Point defects in crystals that contain aluminium: calculated change in volume per atom and density of states near the Fermi level

The change in volume per atom and density of states near the Fermi level shown in the table for 9 point defects in crystals that contain aluminium are not measured but computed, using LDA as implemented in VASP.

<table>
<tr><th>crystal</th><th>crystal structure</th><th>defect</th><th>change in volume (%)</th><th>DOS within 0.4 eV of the Fermi level (states/eV per atom)</th></tr>
<tr><td>ZrHf2Al</td><td>Pmm2</td><td>Ta-doped, cell of 32 atoms</td><td>-0.629</td><td>0.891</td></tr>
<tr><td>Al2Cu</td><td>CdI2 type</td><td>5.56% Zn</td><td>-0.534</td><td>0.269</td></tr>
<tr><td>Al10WMo</td><td>P312</td><td>Zn-doped, cell of 36 atoms</td><td>-0.252</td><td>0.199</td></tr>
<tr><td>AlCu</td><td>C2/m</td><td>20% Ga</td><td>0.011</td><td>0.207</td></tr>
<tr><td>MgAl2Ir</td><td>Heusler</td><td>Ag-doped, cell of 32 atoms</td><td>0.027</td><td>0.260</td></tr>
<tr><td>Al3Ir</td><td>P6_3/mmc</td><td>16.7% Ga</td><td>0.131</td><td>0.248</td></tr>
<tr><td>AlAg</td><td>WC type</td><td>5.56% Si, −0.8% biaxial strain in the (0001) plane</td><td>0.215</td><td>0.259</td></tr>
<tr><td>Al6NiRu</td><td>P-6m2</td><td>Ag-doped, cell of 32 atoms</td><td>1.405</td><td>0.325</td></tr>
<tr><td>AlRu</td><td>CsCl type</td><td>Hg-doped, cell of 32 atoms</td><td>1.727</td><td>0.736</td></tr>
</table>

The density of states near the Fermi level ranges from 0.199 states/eV per atom for Zn-doped Al10WMo up to 0.891 states/eV per atom for Ta-doped ZrHf2Al, so these two crystals mark the lowest and the highest density of states near the Fermi level in the table. For this set of crystals, the density of states near the Fermi level and the change in volume per atom vary largely independently of one another.